**Calculated band gap, volume per atom and density for crystals of space group Pnma**

Calculated band gap, volume per atom and density of 13 crystals of space group Pnma are collected in the table. All values were obtained with PBE in Quantum ESPRESSO 7.5.

| crystal | band gap (eV) | volume per atom (Å³) | density (g/cm³) |
|---|---|---|---|
| Na2O | 1.81 | 13.625 | 2.518 |
| Sc2Se3 | 0.23 | 21.321 | 5.091 |
| CaSnO3 | 2.31 | 12.834 | 5.351 |
| TlPbBr3 | 2.72 | 36.174 | 5.979 |
| CuBiS2 | 0.48 | 22.387 | 6.243 |
| NaTaO3 | 2.65 | 12.134 | 6.895 |
| In2O3 | 0.29 | 12.748 | 7.233 |
| NiGe | 0.00 | 13.708 | 7.954 |
| PdGe | 0.00 | 16.602 | 8.954 |
| Co2Ge | 0.00 | 11.589 | 9.098 |
| HfMoSi | 0.00 | 16.651 | 10.056 |
| ZrPtSi | 0.00 | 16.516 | 10.537 |
| PtGe | 0.00 | 16.867 | 13.178 |

Averaged over the 4 crystals that contain oxygen, the band gap is 1.76 eV, against 0.38 eV for the other crystals. The density mostly decreases as the band gap increases. The trend does not hold for NaTaO3 and Sc2Se3. Although the band gap of NaTaO3 is larger (2.65 eV compared with 0.23 eV), its density is higher, at 6.895 g/cm³ against 5.091 g/cm³. Compared with measurement, band gaps from PBE are usually too small.